The table lists the formation energy and density of states near the Fermi level of 13 crystals of three elements, calculated with PBEsol in GPAW. The mean atomic mass in the table was obtained directly from the formula and not from the calculations.

| crystal | structure | formation energy (eV/atom) | mean atomic mass (u) | DOS within 0.2 eV of the Fermi level (states/eV per atom) |
|---|---|---|---|---|
| GaFe2Co | Heusler | −0.0574 | 60 | 1.1 |
| ZrW2Si2 | I4/mmm | −0.2892 | 103 | 0.8 |
| RbFeS2 | C2/c | −0.7918 | 51 | 0.7 |
| ZrRuN2 | P-3m1 | −0.5246 | 55 | 0.7 |
| K6SiTe | Pmmm | −0.1854 | 49 | 0.5 |
| V2W3N5 | P-6m2 | −0.7675 | 72 | 0.4 |
| Ti2SiC | P-6m2 | −0.5567 | 34 | 0.4 |
| CuPTe2 | R-3m | 0.0831 | 87 | 0.4 |
| Al4NiCu | Cmmm | −0.2199 | 38 | 0.3 |
| Y3Si2Br | P-3m1 | −0.9826 | 67 | 0.3 |
| Zr2HfN3 | Immm | −1.9460 | 67 | 0.3 |
| W3Mo2C5 | Cm | −0.2378 | 80 | 0.2 |
| Zn3SeC | P3m1 | 0.2922 | 57 | 0.1 |

The calculations placed GaFe2Co at the top of the range in density of states near the Fermi level, with 1.1 states/eV per atom, and Zn3SeC at the bottom, with 0.1 states/eV per atom. We found no systematic connection between the density of states near the Fermi level and the mean atomic mass here.